### Computed values: mean nearest-neighbour distance and density of crystals that contain copper

This table holds calculated mean nearest-neighbour distance and density for 11 crystals that contain copper. The method was CHGNet 0.3.0, run in the chgnet package. Unlike the other values, the mean atomic mass is simply worked out from the formula.

```
crystal,mean nearest-neighbour distance (Å),density (g/cm³),mean atomic mass (u)
FeCuC2O6 (R-3),1.47,4.035,23.9
Al2CuO4 (spinel),1.93,4.449,25.9
Cu2ZnSnS4 (I-4),2.34,4.481,54.9
TiCuO2 (R-3m),1.92,5.138,35.9
MnCu2SnSe4 (I-42m),2.47,5.298,77.1
MnCu2SnSe4 (Pmm2),2.46,5.300,77.1
SrCuO2 (P4/mmm),2.14,5.604,45.8
BaCu2S2 (I4/mmm),2.58,5.622,65.7
CdCu2SnTe4 (I-42m),2.67,5.776,108.6
LaCuMo2O6 (P4/mmm),2.16,6.230,49.0
SrScCu10 (P6/mmm),2.55,7.075,64.0
```

The highest density belongs to SrScCu10, with 7.075 g/cm³. The lowest density belongs to FeCuC2O6, with 4.035 g/cm³. Here mean nearest-neighbour distance and density mostly rise together. A larger mean nearest-neighbour distance usually comes with a higher density.

MnCu2SnSe4 (I-42m) and LaCuMo2O6 break the pattern. With 2.47 Å against 2.16 Å, MnCu2SnSe4 (I-42m) has the larger mean nearest-neighbour distance. Its density of 5.298 g/cm³ is lower than the 6.230 g/cm³ of LaCuMo2O6. BaCu2S2 and SrScCu10 have almost the same mean nearest-neighbour distance: 2.58 Å and 2.55 Å. Their density differs clearly, 5.622 g/cm³ against 7.075 g/cm³.